For this table we calculated the energy above the bulk, ionisation energy and electron affinity of 10 sheets that contain tellurium, using rev-vdW-DF2 as implemented in VASP 6.6.1.

| crystal | form | energy above the bulk (J/m²) | ionisation energy (eV) | electron affinity (eV) |
|---|---|---|---|---|
| Sc2Te2Se | single layer | 0.36 | 5.38 | 5.130 |
| ScSiTe3 | single layer | 0.30 | 5.47 | 4.904 |
| InSiTe3 | 2 layers | 0.30 | 5.31 | 4.758 |
| BiSbTe2Se | single layer | 0.35 | 5.34 | 4.643 |
| Bi2Te3 | single layer | 0.35 | 5.59 | 4.605 |
| PbSb2Te4 | 2 layers | 0.37 | 4.96 | 4.577 |
| SnBiSbTe4 | single layer | 0.34 | 5.17 | 4.476 |
| SnTe | 3 layers | 0.30 | 4.41 | 4.349 |
| PbPTe3 | single layer | 0.26 | 5.30 | 4.291 |
| Ge4TeSe3 | 2 layers | 0.47 | 4.60 | 3.808 |

The electron affinity spans from 3.808 eV for Ge4TeSe3 up to 5.130 eV for Sc2Te2Se. Looking at ionisation energy and electron affinity side by side, most crystals with a higher ionisation energy also show a larger electron affinity. One exception is Bi2Te3. Its ionisation energy is higher than that of Sc2Te2Se (5.59 eV against 5.38 eV), yet its electron affinity is smaller (4.605 eV against 5.130 eV).